### The mean nearest-neighbour distance and maximum atomic spin moment of crystals of four elements

Here are the mean nearest-neighbour distance and maximum atomic spin moment I calculated for 9 crystals of four elements, using PBE as implemented in GPAW. I included the mean atomic mass, though it comes from the formula alone and not from the calculations.

| crystal | structure | mean nearest-neighbour distance (Å) | max. spin moment of an atom (μB) | mean atomic mass (u) |
|---|---|---|---|---|
| GaFe2Ag4Si | R-3m | 2.724 | 2.83 | 80.12 |
| Ni2Cu3PtIr3 | P31m | 2.602 | 0.65 | 119.97 |
| ZnCoNiSn | P4mm | 2.601 | 0.72 | 75.43 |
| Ta3Ir4MoSi4 | Pm | 2.479 | 0.44 | 126.67 |
| Ti2TaCo8Mo | P3m1 | 2.463 | 1.04 | 70.34 |
| NaNiCuS2 | P3m1 | 2.407 | 0.64 | 41.87 |
| VCo2MoSi2 | P-4m2 | 2.374 | 0.54 | 53.49 |
| YFeNi4O8 | F-43m | 1.981 | 3.48 | 36.25 |
| K2FeAgH6 | P4/mmm | 1.938 | 2.16 | 24.80 |

The largest mean nearest-neighbour distance belongs to GaFe2Ag4Si and the smallest mean nearest-neighbour distance belongs to K2FeAgH6, with values of 2.724 Å and 1.938 Å. The mean atomic mass and the mean nearest-neighbour distance broadly go together here, so that a higher mean atomic mass usually comes with a larger mean nearest-neighbour distance. An example that does not follow the pattern is Ta3Ir4MoSi4, whose mean atomic mass of 126.67 u exceeds the 80.12 u of GaFe2Ag4Si, while the mean nearest-neighbour distance of Ta3Ir4MoSi4 (2.479 Å) is smaller than that of GaFe2Ag4Si (2.724 Å).